# Calculated longitudinal speed of sound, Poisson's ratio and band gap for crystals that contain gallium

The table lists longitudinal speed of sound, Poisson's ratio and band gap for 9 crystals that contain gallium. All values are calculated with r2SCAN in the unnamed plane-wave code.

```
crystal     structure  longitudinal speed of sound (km/s)  Poisson's ratio  band gap (eV)
Lu5Y2GaN8      P4/mmm                               6.135            0.198           0.51
ScAl2GaN4      P4/mmm                               9.880            0.199           1.23
AlGaSbP        P222_1                               5.410            0.245           0.75
HfZn3AlGa2       C2/m                               4.696            0.248           0.00
GaIn3As4        P-43m                               4.343            0.276           0.21
MgGa2O4           R3m                               7.618            0.294           3.31
Ga2MoO6      P4_2/mnm                               7.779            0.296           1.01
LuGaO3            R3c                               5.485            0.298           4.21
GaPd        CsCl type                               4.380            0.411           0.00
```

Where longitudinal speed of sound is higher, band gap is mostly larger as well. Against the trend, Ga2MoO6 has a higher longitudinal speed of sound than LuGaO3, 7.779 km/s against 5.485 km/s, while its band gap of 1.01 eV is smaller than the 4.21 eV of LuGaO3. Whether each of these crystals can be made is not shown by such calculations, and some are known only on paper.